The table lists the Poisson's ratio, Young's modulus and Debye temperature of 16 crystals that contain niobium, calculated with SevenNet-0 in SevenNet 0.13.0. The column for mean atomic mass is derived from the formula of each crystal and involves no calculation.

| crystal | mean atomic mass (u) | Poisson's ratio | Young's modulus (GPa) | elastic Debye temperature (K) |
|---|---|---|---|---|
| Nb3VC4 (Pm-3m) | 47.2 | 0.3300 | 327 | 623.1 |
| Hf2Ti2NbC5 (Imm2) | 60.6 | 0.2665 | 370 | 598.9 |
| Sr2TiNbO6 (Fm-3m) | 41.2 | 0.2932 | 200 | 541.2 |
| TiNb2O6 (P-3m1) | 36.6 | 0.3458 | 187 | 525.9 |
| HfTi2Nb2N5 (R3m) | 53.0 | 0.3464 | 250 | 509.0 |
| HfTaNbN3 (Amm2) | 82.4 | 0.2959 | 358 | 500.7 |
| TaNb5C3N3 (P31m) | 60.3 | 0.3475 | 262 | 493.9 |
| TaNbCN (P-6m2) | 75.0 | 0.3112 | 317 | 492.1 |
| BaSr2Nb3O9 (P4/mmm) | 49.0 | 0.3204 | 184 | 477.7 |
| HfNbN2 (P-3m1) | 74.9 | 0.3451 | 277 | 456.7 |
| LuScTaNbO8 (P2) | 51.8 | 0.3362 | 149 | 409.1 |
| TiNbFe4 (F-43m) | 60.7 | 0.3290 | 141 | 371.0 |
| NbMo3 (P-1) | 95.2 | 0.4209 | 112 | 269.4 |
| TaNbW2 (P2/m) | 160.4 | 0.4192 | 122 | 217.8 |
| YNbPt2 (Amm2) | 143.0 | 0.3932 | 87 | 200.3 |
| Ca2NbBiO6 (Amm2) | 47.8 | 0.3983 | 26 | 193.3 |

As a rule, the Young's modulus rises as the Debye temperature rises, although individual crystals deviate. The tendency does not hold for Sr2TiNbO6 and TaNbCN. Although Sr2TiNbO6 has a higher Debye temperature (541.2 K against 492.1 K), its Young's modulus is lower (200 GPa against 317 GPa). The Young's modulus ranges from 26 GPa for Ca2NbBiO6 to 370 GPa for Hf2Ti2NbC5. A mean Young's modulus of 319 GPa is found for the 4 crystals that contain carbon. The other crystals average 174 GPa.